# Table: maximum gap near the Fermi level, outward shift of the neighbours and defect formation energy for point defects in crystals that contain molybdenum

We look at 11 point defects in crystals that contain molybdenum in this table. The columns hold the maximum gap near the Fermi level, outward shift of the neighbours and defect formation energy. Every value was calculated with VASP using rev-vdW-DF2.

| crystal | crystal structure | defect | max. gap near the Fermi level (eV) | mean outward shift of neighbours (Å) | defect formation energy (eV) |
|---|---|---|---|---|---|
| WMo3Te8 | Imm2 | W-on-Mo antisite (site 2 of 2), cell of 24 atoms | 0.73 | 0.003 | 0.618 |
| MoTeSe | P-6m2 | Se-on-Te antisite, cell of 24 atoms | 0.57 | -0.037 | -0.715 |
| WMoTe2Se2 | P-6m2 | Mo-on-W antisite, −0.75% biaxial strain in the (0001) plane, cell of 24 atoms | 0.55 | -0.006 | -0.625 |
| WMoSeS3 | R3m | Se vacancy, cell of 23 atoms | 0.49 | -0.077 | 2.621 |
| WMoTeSe3 | P3m1 | Se vacancy (site 6 of 6), cell of 35 atoms | 0.46 | -0.081 | 3.324 |
| W3MoTe3Se5 | P3m1 | Te vacancy (site 1 of 3), cell of 35 atoms | 0.46 | -0.201 | 1.924 |
| W3MoTe8 | P-6m2 | Te vacancy (site 3 of 4), cell of 35 atoms | 0.46 | -0.236 | 2.791 |
| WMo3Te6Se2 | P3m1 | Te-on-Se antisite (site 1 of 2), cell of 36 atoms | 0.43 | 0.085 | 0.491 |
| WMo3S8 | Pmm2 | S vacancy (site 3 of 4), cell of 23 atoms | 0.41 | -0.038 | 3.363 |
| WMo3Se8 | P-6m2 | Se vacancy (site 3 of 4), cell of 35 atoms | 0.29 | -0.012 | 2.973 |
| WMoTe4 | P-6m2 | Te vacancy (next to 3 W), cell of 23 atoms | 0.25 | -0.197 | 2.825 |

- Now compare defect formation energy and maximum gap near the Fermi level. Crystals with a higher defect formation energy mostly have a smaller maximum gap near the Fermi level. This is a tendency, not a strict rule.
- Not every pair follows the trend. For the Se vacancy in WMoSeS3 the defect formation energy is 2.621 eV and the maximum gap near the Fermi level is 0.49 eV. For the Te-on-Se antisite in WMo3Te6Se2 they are 0.491 eV and 0.43 eV. So the Se vacancy in WMoSeS3 has the higher defect formation energy, but its maximum gap near the Fermi level is larger.
- A further case is the W-on-Mo antisite in WMo3Te8 versus the Mo-on-W antisite in WMoTe2Se2. The W-on-Mo antisite in WMo3Te8 has the higher defect formation energy, 0.618 eV compared with -0.625 eV. Even so, its maximum gap near the Fermi level is larger. It comes to 0.73 eV, while the Mo-on-W antisite in WMoTe2Se2 has 0.55 eV.
- Which crystal has the largest maximum gap near the Fermi level? It is the W-on-Mo antisite in WMo3Te8, at 0.73 eV. The smallest belongs to the Te vacancy in WMoTe4, at 0.25 eV.

Each defect is neutral. The energy counts atoms as taken from or given to the pure elements.